Below are the maximum shift of a host atom, gap between filled and empty levels and outward shift of the neighbours of 14 point defects in crystals that contain carbon. They were calculated with VASP 6.6.1, using PBE.

| crystal | crystal structure | defect | max. shift of a host atom (Å) | gap between filled and empty levels (eV) | mean outward shift of neighbours (Å) |
|---|---|---|---|---|---|
| VSbC2 | R3m | Sb-on-V antisite, cell of 28 atoms | 0.199 | 0.81 | 0.2 |
| TiSi5C6 | P3m1 | Ti vacancy, cell of 47 atoms | 1.013 | 0.89 | 0.5 |
| SiC | P6_3mc | Si vacancy (site 2 of 2), −1.5% biaxial strain in the (0001) plane, cell of 31 atoms | 0.305 | 0.39 | 0.2 |
| SrC2 | C2/c | C vacancy, cell of 23 atoms | 0.605 | 0.47 | −0.6 |
| BC2N | Pmm2 | B-on-C antisite (next to 2 C and 2 N), cell of 32 atoms | 0.057 | 0.00 | 0.0 |
| Na2CO3 | C2/m | O vacancy (site 1 of 2), cell of 35 atoms | 0.426 | 2.93 | −0.2 |
| SiSnC2 | P-4m2 | C-on-Si antisite, cell of 32 atoms | 0.239 | 1.07 | −0.2 |
| Si6GeC5 | P31m | C vacancy (site 1 of 2), cell of 35 atoms | 0.383 | 0.00 | −0.1 |
| Si7SnC8 | Pm | C-on-Si antisite (site 5 of 7), cell of 32 atoms | 0.208 | 1.31 | −0.2 |
| Na2PtC2 | P-3m1 | Na vacancy, cell of 29 atoms | 0.290 | 0.00 | 0.1 |
| Si4Ge5Sn2C | Cm | Ge vacancy (site 2 of 5), cell of 23 atoms | 1.824 | 0.00 | −0.5 |
| Si4SnC5 | Imm2 | C vacancy (next to 3 Si), cell of 29 atoms | 0.329 | 0.18 | 0.0 |
| LiC | Immm | Li vacancy, cell of 31 atoms | 0.243 | 0.00 | 0.1 |
| HfTiSi2C4 | P3m1 | Si vacancy (site 2 of 2), cell of 31 atoms | 1.132 | 0.23 | 0.5 |

The calculated maximum shift of a host atom was largest for the Ge vacancy in Si4Ge5Sn2C (1.824 Å) and smallest for the B-on-C antisite in BC2N (0.057 Å). The outward shift of the neighbours showed no clear dependence on maximum shift of a host atom across the table.